Computed maximum zone-centre phonon frequency without LO shift and minimum direct gap for a set of crystals that contain indium

Listed below are 8 crystals that contain indium together with their maximum zone-centre phonon frequency without LO shift and minimum direct gap. Each value comes from a calculation with PBE+D3(BJ) in Quantum ESPRESSO.

| crystal | structure | max. phonon at Γ, no LO shift (cm⁻¹) | minimum direct gap (eV) |
|---|---|---|---|
| MgIn2Se4 | spinel | 264.06 | 0.903 |
| GaInSe2 | P6_3mc | 266.44 | 0.397 |
| In4Se3S | Pm | 269.84 | 0.369 |
| In4SeS3 | P3m1 | 279.98 | 0.647 |
| MgIn2Se4 | I-42d | 282.85 | 1.083 |
| In2S3 | P-3m1 | 290.55 | 1.098 |
| LiInBr4 | Cmmm | 298.49 | 1.479 |
| InBrO | Pmmn | 597.55 | 2.199 |

In most cases, a larger minimum direct gap goes together with a higher maximum zone-centre phonon frequency without LO shift. One exception: MgIn2Se4 (spinel) has a larger minimum direct gap than In4Se3S (0.903 eV against 0.369 eV), while the maximum zone-centre phonon frequency without LO shift of MgIn2Se4 (spinel) is lower (264.06 cm⁻¹ against 269.84 cm⁻¹). The minimum direct gap ranges from 0.369 eV for In4Se3S to 2.199 eV for InBrO.